Calculations with HSE06 in the unnamed plane-wave code gave the maximum atomic spin moments of 9 crystals of three elements, which are collected in the table below. The crystal structures had been relaxed with PBEsol before these calculations were made. The column of mean atomic mass followed from the formula alone and was not part of the calculated results.

| crystal | structure | mean atomic mass (u) | max. spin moment of an atom (μB) |
|---|---|---|---|
| TiAlO3 | R3c | 24.6 | 0.703 |
| ZnCuO2 | P3m1 | 40.2 | 0.790 |
| NbVO4 | I4_1md | 34.6 | 1.465 |
| Sc2GaCo | P4/mmm | 54.6 | 1.693 |
| CrSbO3 | P4mm | 44.4 | 2.326 |
| HfCrN2 | P-6m2 | 64.6 | 2.421 |
| MgFeO2 | P4/mmm | 28.0 | 3.233 |
| Nd2MnO4 | Fmmm | 58.2 | 3.708 |
| LiDySe2 | R-3m | 81.8 | 4.883 |

- The table showed a tendency for the mean atomic mass to be higher in crystals where the maximum atomic spin moment was larger.
- Compared with Sc2GaCo, MgFeO2 had a larger maximum atomic spin moment, 3.233 μB against 1.693 μB, and yet a lower mean atomic mass, 28.0 u against 54.6 u, contrary to the tendency.
- Of the crystals in the table, LiDySe2 had the largest maximum atomic spin moment, at 4.883 μB, and TiAlO3 the smallest, at 0.703 μB.